# Maximum shift of a host atom and maximum gap near the Fermi level: results for point defects in crystals that contain bromine

We ran PBE calculations in Quantum ESPRESSO 7.5 for 11 point defects in crystals that contain bromine. The table shows the resulting maximum shift of a host atom and maximum gap near the Fermi level.

```
crystal     crystal structure                                                                 defect  max. shift of a host atom (Å)  max. gap near the Fermi level (eV)
K3BrCl2                 P-6m2                    K vacancy (next to 3 Br and 3 Cl), cell of 23 atoms                           0.36                                 4.7
CsBr                   I4/mmm  Cs vacancy, −1.5% biaxial strain in the (001) plane, cell of 31 atoms                           0.19                                 4.4
Cs4I3Br                 Im-3m                                     I-on-Br antisite, cell of 32 atoms                           0.07                                 3.8
BaBrCl                 P4/nmm                                           Br vacancy, cell of 23 atoms                           0.07                                 3.6
NaBr                rock salt                                       O interstitial, cell of 33 atoms                           0.68                                 2.9
Cs2LiInBr6              Fm-3m                                           Cs vacancy, cell of 29 atoms                           0.23                                 2.0
PbSbBrO2                 I4mm                                           Br vacancy, cell of 24 atoms                           0.10                                 1.4
Au2BrCl                I4_1md  Cl vacancy, −2.4% biaxial strain in the (001) plane, cell of 31 atoms                           0.84                                 1.3
Cs3BiSbBr9               P3m1                            Br vacancy (next to 1 Sb), cell of 27 atoms                           0.51                                 1.2
Cs3Sb2Br9               P-3m1                                       H interstitial, cell of 29 atoms                           1.03                                 1.1
AgBr                rock salt                                      Br interstitial, cell of 33 atoms                           0.77                                 0.8
```

A larger maximum shift of a host atom tends to go with a smaller maximum gap near the Fermi level. The K vacancy in K3BrCl2 and the Br vacancy in BaBrCl break the trend. With 0.36 Å, the maximum shift of a host atom of the K vacancy in K3BrCl2 is larger than the 0.07 Å of the Br vacancy in BaBrCl. The maximum gap near the Fermi level of the K vacancy in K3BrCl2 is larger, though: 4.7 eV against 3.6 eV. The O interstitial in NaBr and the Br vacancy in PbSbBrO2 break the trend too. The maximum shift of a host atom is 0.68 Å for the O interstitial in NaBr and 0.10 Å for the Br vacancy in PbSbBrO2, so it is larger for the O interstitial in NaBr. The maximum gap near the Fermi level is 2.9 eV for the O interstitial in NaBr and 1.4 eV for the Br vacancy in PbSbBrO2, so the O interstitial in NaBr's maximum gap near the Fermi level is larger.